The Young's modulus and transverse speed of sound of crystals that contain molybdenum

The 17 crystals that contain molybdenum in the table below are compared by their Young's modulus and transverse speed of sound, which were computed with UPET at the PET-OMat-S level.

```json
[
  {"crystal": "CrMoSb4 (P2)", "Young's modulus (GPa)": 86.82, "transverse speed of sound (km/s)": 2.2},
  {"crystal": "Ti3Cu2Mo (P-3m1)", "Young's modulus (GPa)": 95.84, "transverse speed of sound (km/s)": 2.3},
  {"crystal": "Ti3Cu2Mo (P4/mmm)", "Young's modulus (GPa)": 105.11, "transverse speed of sound (km/s)": 2.4},
  {"crystal": "Ta5Mo3 (P4/mmm)", "Young's modulus (GPa)": 153.25, "transverse speed of sound (km/s)": 2.0},
  {"crystal": "Ti3Al2Mo3 (R32)", "Young's modulus (GPa)": 162.78, "transverse speed of sound (km/s)": 3.1},
  {"crystal": "TaNbMo2 (Imm2)", "Young's modulus (GPa)": 193.34, "transverse speed of sound (km/s)": 2.5},
  {"crystal": "Lu2WMoO8 (Immm)", "Young's modulus (GPa)": 201.97, "transverse speed of sound (km/s)": 3.1},
  {"crystal": "AlWMo (I4mm)", "Young's modulus (GPa)": 210.79, "transverse speed of sound (km/s)": 2.7},
  {"crystal": "HfNb3Mo2C3 (P3m1)", "Young's modulus (GPa)": 233.92, "transverse speed of sound (km/s)": 3.1},
  {"crystal": "NbWMo2 (Imm2)", "Young's modulus (GPa)": 260.32, "transverse speed of sound (km/s)": 2.9},
  {"crystal": "VMoSiGe3 (Cm)", "Young's modulus (GPa)": 279.29, "transverse speed of sound (km/s)": 4.0},
  {"crystal": "TaCo3Ni3Mo (Pm)", "Young's modulus (GPa)": 279.53, "transverse speed of sound (km/s)": 3.1},
  {"crystal": "MoO3 (ReO3 type)", "Young's modulus (GPa)": 284.51, "transverse speed of sound (km/s)": 5.1},
  {"crystal": "TiMoCN (R3m)", "Young's modulus (GPa)": 353.94, "transverse speed of sound (km/s)": 4.4},
  {"crystal": "Ti2MoCN2 (I4mm)", "Young's modulus (GPa)": 367.89, "transverse speed of sound (km/s)": 4.7},
  {"crystal": "ZrMoN2 (P-3m1)", "Young's modulus (GPa)": 370.82, "transverse speed of sound (km/s)": 4.3},
  {"crystal": "W3Mo5N8 (P3m1)", "Young's modulus (GPa)": 520.43, "transverse speed of sound (km/s)": 4.2}
]
```

In most cases, the crystals with a higher Young's modulus are also the ones whose transverse speed of sound is higher, so the two properties tend to rise together. When W3Mo5N8 and MoO3 are compared, the tendency is reversed: W3Mo5N8 has the higher Young's modulus, 520.43 GPa against 284.51 GPa, yet its transverse speed of sound is lower, 4.2 km/s against 5.1 km/s. The transverse speed of sound ranges from 2.0 km/s for Ta5Mo3, which has the lowest transverse speed of sound, up to 5.1 km/s for MoO3, which has the highest transverse speed of sound. The 4 crystals that contain nitrogen have a mean transverse speed of sound of 4.4 km/s, compared with 3.0 km/s for the rest. A useful comparison is between TaCo3Ni3Mo and MoO3: their Young's modulus is very similar at 279.53 GPa and 284.51 GPa, while their transverse speed of sound is clearly different at 3.1 km/s and 5.1 km/s.